# Results for crystals of space group R3m: mean nearest-neighbour distance, maximum zone-centre phonon frequency without LO shift, Debye temperature and minimum optical phonon frequency

Below are mean nearest-neighbour distance, maximum zone-centre phonon frequency without LO shift, Debye temperature and minimum optical phonon frequency of 13 crystals of space group R3m, all computed with SevenNet-0 using SevenNet.

```
crystal	mean nearest-neighbour distance (Å)	max. phonon at Γ, no LO shift (cm⁻¹)	elastic Debye temperature (K)	min. optical phonon at Γ (cm⁻¹)
ScZn3InO6	2.02	626.7	413	52.5
GaIn6P7	2.53	334.2	286	31.9
Ga3InSb2P2	2.50	344.3	220	35.0
NaTi4BiO8	2.03	521.2	326	89.4
GaIn6As7	2.64	209.6	199	21.7
Al7Sb2P5	2.40	420.8	355	33.2
V2GeC	2.19	512.4	389	114.1
In5SbAs2P2	2.64	306.9	189	24.3
MgMnS2	2.44	308.9	319	80.7
HfTiC2	2.08	609.7	290	104.5
GaIn6N7	2.14	570.5	371	39.6
CuSbSO	2.24	274.6	161	54.6
GaIn6Sb7	2.83	161.9	156	17.7
```

ScZn3InO6 shows the highest Debye temperature here (413 K), while GaIn6Sb7 shows the lowest (156 K). Crystals whose maximum zone-centre phonon frequency without LO shift is higher tend to have a higher Debye temperature as well. An exception: HfTiC2 has the higher maximum zone-centre phonon frequency without LO shift (609.7 cm⁻¹ against 420.8 cm⁻¹ for Al7Sb2P5) but a lower Debye temperature (290 K against 355 K).